We calculated the band gaps of 8 crystals of space group I-4 that contain nitrogen with PBEsol, using ABINIT, and the results are listed below. We list the mean atomic mass for reference. It is obtained from the formula alone.

```
crystal    mean atomic mass (u)  band gap (eV)
AlGaIn2N4                 47.80           0.98
Ga4InN5                   46.37           1.18
Li8PH2N                    8.54           1.45
Li3TlH8N4                 18.08           1.66
Li3AgH8N4                 12.05           1.75
Mg2SiSnN4                 31.43           2.13
KLi3H8N4                   7.75           2.22
NaLi3H8N4                  6.74           2.61
```

On the whole, a larger band gap goes with a lower mean atomic mass in this table. Expect some exceptions. The tendency does not hold for Mg2SiSnN4 and Li8PH2N. The band gap of Mg2SiSnN4 is 2.13 eV and that of Li8PH2N is 1.45 eV, but the mean atomic mass of Mg2SiSnN4 (31.43 u) is higher than that of Li8PH2N (8.54 u). Among these crystals, NaLi3H8N4 has the largest band gap (2.61 eV) and AlGaIn2N4 the smallest (0.98 eV). Averaged over the 5 crystals that contain hydrogen, the band gap is 1.94 eV, compared with 1.43 eV for the rest.